We calculated the distance to the site's neighbours, change in volume per atom, maximum atomic spin moment and maximum gap near the Fermi level of 12 point defects in crystals that contain lithium. The method was r2SCAN, and the program was the unnamed code.

| crystal | crystal structure | defect | mean distance to neighbours (Å) | change in volume (%) | max. spin moment of an atom (μB) | max. gap near the Fermi level (eV) |
|---|---|---|---|---|---|---|
| Li2Se | antifluorite | As-doped, cell of 48 atoms | 2.611 | 0.4 | 0.31 | 2.86 |
| Li2In2SeS3 | C2 | 16.7% P | 2.565 | 1.3 | 0.44 | 1.03 |
| Li3AsO4 | Pmn2_1 | Cl-doped, cell of 32 atoms | 2.321 | 5.9 | 0.15 | 2.67 |
| Li2O | antifluorite | Cd-doped, cell of 48 atoms | 2.290 | 6.0 | 0.13 | 3.51 |
| LiH3C3N3ClO3 | R3m | Se-doped, cell of 56 atoms | 2.155 | 2.2 | 0.43 | 2.85 |
| LiInTl2F6 | Fm-3m | Sn-doped, cell of 40 atoms | 2.145 | 0.9 | 0.18 | 2.85 |
| LiGe2N3 | Cmc2_1 | In-doped, cell of 36 atoms | 2.090 | 2.9 | 0.55 | 2.20 |
| LiO | P6_3/mmc | Co-doped, cell of 72 atoms | 2.085 | 0.2 | 1.92 | 0.79 |
| LiCr3O8 | Pnnm | Mg-doped, cell of 48 atoms | 2.076 | −0.1 | 2.33 | 1.10 |
| Li2MnN2 | P-3m1 | 6.25% C | 2.009 | 0.8 | 2.67 | 0.65 |
| LiAuF6 | R-3 | Ni-doped, cell of 32 atoms | 1.760 | −2.5 | 0.43 | 1.76 |
| Li2PNO2 | Cmc2_1 | 12.5% C | 1.723 | 1.1 | 0.37 | 4.04 |

Li2PNO2 with 12.5% C has the largest maximum gap near the Fermi level in the table, 4.04 eV. Li2MnN2 with 6.25% C has the smallest, 0.65 eV. In most cases, a crystal with a larger maximum atomic spin moment has a smaller maximum gap near the Fermi level. This is a tendency, not a law. Compare Li2PNO2 with 12.5% C and Cl-doped Li3AsO4: maximum atomic spin moment 0.37 μB and 0.15 μB, maximum gap near the Fermi level 4.04 eV and 2.67 eV. Here the crystal with the larger maximum atomic spin moment has the larger maximum gap near the Fermi level, against the trend.